Below are volume per atom and density of states near the Fermi level of 10 crystals that contain nickel. The values come from PBEsol calculations run in Quantum ESPRESSO.

```json
[
  {"crystal": "NiPt3Si4", "structure": "Pm", "volume per atom (Å³)": 14.112, "DOS within 0.2 eV of the Fermi level (states/eV per atom)": 0.3},
  {"crystal": "Al5Ni4Cu", "structure": "P-6m2", "volume per atom (Å³)": 12.368, "DOS within 0.2 eV of the Fermi level (states/eV per atom)": 0.4},
  {"crystal": "TaNi3", "structure": "I4/mmm", "volume per atom (Å³)": 11.895, "DOS within 0.2 eV of the Fermi level (states/eV per atom)": 0.4},
  {"crystal": "GaNi3Ag3Bi", "structure": "Pmm2", "volume per atom (Å³)": 15.992, "DOS within 0.2 eV of the Fermi level (states/eV per atom)": 0.6},
  {"crystal": "MnNiPd2", "structure": "Pmm2", "volume per atom (Å³)": 13.296, "DOS within 0.2 eV of the Fermi level (states/eV per atom)": 1.2},
  {"crystal": "NiPdP", "structure": "P-62m", "volume per atom (Å³)": 12.256, "DOS within 0.2 eV of the Fermi level (states/eV per atom)": 0.6},
  {"crystal": "NiCuO2", "structure": "P-4m2", "volume per atom (Å³)": 10.107, "DOS within 0.2 eV of the Fermi level (states/eV per atom)": 0.6},
  {"crystal": "TiAl2Ni", "structure": "Pmn2_1", "volume per atom (Å³)": 13.926, "DOS within 0.2 eV of the Fermi level (states/eV per atom)": 0.7},
  {"crystal": "Ni3Pd2Pt3", "structure": "P4mm", "volume per atom (Å³)": 13.289, "DOS within 0.2 eV of the Fermi level (states/eV per atom)": 1.6},
  {"crystal": "Al4NiCuPt2", "structure": "Cmmm", "volume per atom (Å³)": 13.307, "DOS within 0.2 eV of the Fermi level (states/eV per atom)": 0.3}
]
```

Compare MnNiPd2 and Al4NiCuPt2: volume per atom nearly equal at 13.296 Å³ and 13.307 Å³, density of states near the Fermi level well apart at 1.2 states/eV per atom and 0.3 states/eV per atom. Volume per atom and density of states near the Fermi level show no clear relation in this table. Averaged over the 3 crystals that contain palladium, density of states near the Fermi level is 1.1 states/eV per atom. Over the remaining crystals it is 0.5 states/eV per atom.